Mean nearest-neighbour distance, lattice parameter c and density of states near the Fermi level across a set of crystals of space group Pmmm that contain carbon

Calculated values of mean nearest-neighbour distance, lattice parameter c and density of states near the Fermi level for 6 crystals of space group Pmmm that contain carbon are collected in the table. The calculations used LDA in VASP 6.6.1.

\begin{tabular}{lrrr}
\hline
crystal & mean nearest-neighbour distance (Å) & c (Å) & DOS within 0.2 eV of the Fermi level (states/eV per atom) \\
\hline
Mg2Co3Ni3C2 & 1.999 & 7.35 & 0.6 \\
Hf2TiAlC4 & 2.196 & 6.34 & 0.3 \\
ZrTa3C4 & 2.218 & 6.33 & 0.3 \\
HfTa3C4 & 2.216 & 6.31 & 0.3 \\
Ta3MoC4 & 2.192 & 6.21 & 0.4 \\
TiTa3C4 & 2.181 & 6.20 & 0.3 \\
\hline
\end{tabular}

- At the top of the range, ZrTa3C4 reaches a mean nearest-neighbour distance of 2.218 Å. At the bottom stands Mg2Co3Ni3C2 with 1.999 Å.
- In most cases, the mean nearest-neighbour distance is smaller where the density of states near the Fermi level is higher.
- Against the trend, the mean nearest-neighbour distance of Ta3MoC4 (2.192 Å) is larger than that of TiTa3C4 (2.181 Å), even though the density of states near the Fermi level of Ta3MoC4 is higher, 0.4 states/eV per atom against 0.3 states/eV per atom.